# Results for crystals that contain cadmium: band gaps

The table lists band gaps for 12 crystals that contain cadmium, calculated with PBE0@PBE in GPAW. These calculations use structures previously relaxed with PBEsol. Unlike the other columns, the mean atomic mass needs no calculation: the formula fixes it.

| crystal | mean atomic mass (u) | band gap (eV) |
|---|---|---|
| ZnCd2F6 (P-3m1) | 45 | 5.9 |
| Cd4SiGeO8 (P3m1) | 48 | 3.4 |
| CdF2 (rutile) | 50 | 5.7 |
| Nb2ZnCdS7 (C2) | 53 | 2.3 |
| CdZnS2 (R3m) | 60 | 3.1 |
| Cd4P6ICl (C2) | 66 | 2.5 |
| CsCdCl3 (cubic perovskite) | 70 | 3.9 |
| CdSe3C (R-3c) | 72 | 1.7 |
| Na2CdSnSe4 (C2/m) | 74 | 1.5 |
| Cs2Cd2Br3Cl3 (R-3m) | 84 | 2.9 |
| CdPbS2 (R-3m) | 96 | 1.9 |
| BaCdSbF (P4/nmm) | 98 | 1.5 |

The mean band gap is 4.4 eV among the 3 crystals that contain fluorine and 2.6 eV among the rest. As a rule, though not without exceptions, a crystal with a higher mean atomic mass has a smaller band gap. CsCdCl3 and Nb2ZnCdS7 run against this: CsCdCl3 has the higher mean atomic mass (70 u against 53 u), yet its band gap is larger, 3.9 eV against 2.3 eV. A further exception: Cs2Cd2Br3Cl3 has the higher mean atomic mass (84 u against 72 u), yet its band gap is larger than that of CdSe3C (2.9 eV against 1.7 eV).